### Computed surface energy and mean nearest-neighbour distance for a set of films with (10-10) faces

This table summarises the surface energy and mean nearest-neighbour distance of 15 films with (10-10) faces. Each value comes from a SevenNet-l3i5 calculation run in SevenNet 0.13.0.

```
crystal          crystal structure    film  surface energy (J/m²)  mean nearest-neighbour distance (Å)
Cr2C(10-10)                  P-3m1   9.7 Å                    2.9                                1.949
NbN(10-10)               NiAs type  10.3 Å                    2.0                                2.199
CoCu(10-10)                  P-3m1   6.4 Å                    1.9                                2.432
FePd(10-10)                   R-3m   5.5 Å                    1.5                                2.481
TaMoN2(10-10)                P-3m1   7.5 Å                    1.3                                2.098
Pt2Ge(10-10)                 P-62m  11.9 Å                    1.0                                2.519
RhBi(10-10)              NiAs type  14.5 Å                    0.7                                2.767
TiS(10-10)               NiAs type   5.6 Å                    0.7                                2.453
Al(10-10)                      hcp   7.4 Å                    0.7                                2.824
AlAs(10-10)               wurtzite  10.5 Å                    0.6                                2.437
Ga5InAs6(10-10)               P31m   6.1 Å                    0.5                                2.463
Cu3AuSn4(10-10)              P-3m1   3.6 Å                    0.4                                2.614
ZnCoTe2(10-10)               P-3m1   3.6 Å                    0.4                                2.668
CdS(10-10)                wurtzite   7.2 Å                    0.3                                2.485
CsIBr2(10-10)                 R-3m  14.8 Å                    0.0                                2.985
```

CsIBr2(10-10) tops the table for mean nearest-neighbour distance with 2.985 Å, while Cr2C(10-10) comes last with 1.949 Å. Sorting the table by surface energy shows the mean nearest-neighbour distance generally decreasing, with some exceptions.

Al(10-10) and CdS(10-10) go against this tendency. Al(10-10) has the higher surface energy (0.7 J/m² against 0.3 J/m²), yet its mean nearest-neighbour distance is larger (2.824 Å against 2.485 Å). Another such case is Pt2Ge(10-10). Its surface energy is higher than that of AlAs(10-10) (1.0 J/m² and 0.6 J/m² respectively), yet its mean nearest-neighbour distance is larger (2.519 Å as opposed to 2.437 Å).